Table of mean nearest-neighbour distance, net spin moment per atom and density for crystals that contain vanadium

Calculations with PBE in CP2K 2026.2 gave the mean nearest-neighbour distance, net spin moment per atom and density shown here for 8 crystals that contain vanadium. The mean atomic mass is not a calculated result. It follows from the chemical formula.

```
crystal   structure  mean nearest-neighbour distance (Å)  mean atomic mass (u)  net moment per atom (μB)  density (g/cm³)
TaVSe5         I4mm                                2.370                    90                     0.126            3.958
V2Se5          Cmmm                                2.413                    71                     0.141            4.487
TaVN2        P4/mmm                                2.130                    65                     0.322           11.019
VIr3O8         C2/m                                1.948                    63                     0.000            9.821
Ba2ZrVO6     P4/mmm                                2.189                    51                     0.100            6.094
NbVC2         P-6m2                                2.139                    42                     0.161            6.832
VO2          rutile                                1.926                    28                     0.333            4.586
NaVO2          C2/m                                2.129                    26                     0.500            4.098
```

Crystals with a higher mean atomic mass tend to have a larger mean nearest-neighbour distance. Against the trend, TaVN2, although its mean atomic mass (65 u) is higher than that of Ba2ZrVO6 (51 u), has a mean nearest-neighbour distance of 2.130 Å, which is smaller than the 2.189 Å of Ba2ZrVO6. The mean nearest-neighbour distance is largest for V2Se5 (2.413 Å) and smallest for VO2 (1.926 Å).